Calculated values of energy above the bulk and mean nearest-neighbour distance for single layers that contain selenium

Calculations with PBE+D3(BJ), performed in GPAW 26.7.0, yield the energy above the bulk and mean nearest-neighbour distance of the 8 single layers that contain selenium listed below.

| crystal | energy above the bulk (J/m²) | mean nearest-neighbour distance (Å) |
|---|---|---|
| Mo2Te3Se | 0.58 | 2.654 |
| Hf2TeSe3 | 0.43 | 2.703 |
| Bi2TeSeS | 0.43 | 2.938 |
| TiSn2Se6 | 0.41 | 2.622 |
| YBiSe2S | 0.38 | 2.786 |
| Ga3Te2Se | 0.32 | 2.525 |
| Ga5InTe5Se | 0.32 | 2.579 |
| GaIn5Se6 | 0.31 | 2.609 |

Of all crystals listed, Mo2Te3Se has the highest energy above the bulk (0.58 J/m²) and GaIn5Se6 the lowest (0.31 J/m²). The energy above the bulk and the mean nearest-neighbour distance tend to rise together across the table. A counterexample is provided by Mo2Te3Se and YBiSe2S. The energy above the bulk is 0.58 J/m² for Mo2Te3Se and 0.38 J/m² for YBiSe2S, so that of Mo2Te3Se is higher. The mean nearest-neighbour distance is 2.654 Å for Mo2Te3Se and 2.786 Å for YBiSe2S, so that of Mo2Te3Se is smaller. A mean energy above the bulk of 0.32 J/m² is found for the 3 crystals that contain gallium, and one of 0.45 J/m² for the rest.